### Band gap, effective electron mass and effective hole mass across crystals that contain scandium

The table below collects the band gap, effective electron mass and effective hole mass for 11 crystals that contain scandium, computed with LDA in CP2K 2026.2. These calculations start from structures relaxed earlier with another method, namely PBEsol. Keep in mind that the mean atomic mass is not an output of the calculations, because the formula fixes it.

```
crystal            mean atomic mass (u)  band gap (eV)  electron mass (mₑ)  hole mass (mₑ)
Sc3Al2N5 (Immm)                      26            0.4               0.301            0.40
ScAl2GaO6 (R3)                       26            4.5               0.453            1.61
YSc3Al2N6 (C2/m)                     30            0.3               0.208            0.35
Sc2AlInO6 (P-6m2)                    33            2.4               0.573            1.26
Sc3AlInN5 (Cm)                       35            1.1               0.502            0.59
LaSc5GaN7 (Cm)                       38            0.3               0.281            0.78
Sc3AlIn2N6 (P31m)                    40            1.7               0.241            1.42
Sc2InN3 (Cmcm)                       41            1.2               0.531            0.43
LaYSc2O6 (P4/mmm)                    41            2.4               0.483            0.70
ScAlIn2N4 (P3m1)                     45            1.0               0.183            0.56
ScInN2 (P-3m1)                       47            0.6               0.363            0.40
```

Nothing in the table has an effective hole mass above that of ScAl2GaO6, 1.61 mₑ, or below that of YSc3Al2N6, 0.35 mₑ. There's a trend here: go to a larger band gap and the effective hole mass tends to be larger too.

Take Sc2InN3 and LaSc5GaN7, though. The band gap of Sc2InN3 is larger, 1.2 eV to 0.3 eV, but its effective hole mass, at 0.43 mₑ, is smaller than the 0.78 mₑ of LaSc5GaN7. If we take just the 3 crystals that contain oxygen, their effective hole mass averages 1.19 mₑ, against 0.62 mₑ for the other crystals.